### Table of maximum gap near the Fermi level and change in volume per atom for point defects in crystals that contain gallium

Below are 16 point defects in crystals that contain gallium with their maximum gap near the Fermi level and change in volume per atom, each calculated with PBEsol using VASP 6.6.1.

| crystal | crystal structure | defect | max. gap near the Fermi level (eV) | change in volume (%) |
|---|---|---|---|---|
| GaInAsP | P-4m2 | Cd-doped, +1.5% biaxial strain in the (001) plane, cell of 32 atoms | 0.24 | 1.040 |
| AlGa2P3 | P3m1 | 25% Si | 0.45 | -1.385 |
| ScGaN2 | P-4m2 | 12.5% O | 1.70 | 1.127 |
| Ga2AsP | Cm | 16.7% Sn | 0.33 | 4.926 |
| ScAlGa2N4 | Pm | Pb-doped, cell of 32 atoms | 1.53 | 1.976 |
| GaInP2 | R3m | 14.3% Mg | 0.73 | -0.712 |
| Al2GaB2N5 | Cm | 12.5% Mg | 2.91 | 0.848 |
| Al3GaIn2N6 | Cm | Zr-doped, cell of 36 atoms | 1.67 | 0.725 |
| AlGaIn2N4 | I-4 | Hg-doped, cell of 32 atoms | 0.48 | 2.575 |
| AlGa2In3N6 | P3m1 | 11.1% Zn | 0.38 | -1.822 |
| Y2AlGaN4 | P2/m | Ti-doped, cell of 32 atoms | 0.37 | -0.432 |
| AlGa2N3 | P3m1 | 4.17% C | 1.95 | 0.525 |
| GaP | wurtzite | Pb-doped, cell of 36 atoms | 0.48 | 2.357 |
| Ga4SnO8 | C2/m | Pb-doped, cell of 26 atoms | 0.87 | 4.180 |
| GaAlP2 | Pmn2_1 | 12.5% Cd, +1.5% biaxial strain in the (001) plane | 1.27 | 0.712 |
| Ga2InAsP2 | P3m1 | Se-doped, cell of 24 atoms | 0.34 | 2.382 |

The largest maximum gap near the Fermi level belongs to Al2GaB2N5 with 12.5% Mg, the smallest to Cd-doped GaInAsP. Maximum gap near the Fermi level and change in volume per atom show no clear relation in this table. The 3 crystals that contain arsenic have a mean maximum gap near the Fermi level of 0.30 eV, the others one of 1.14 eV.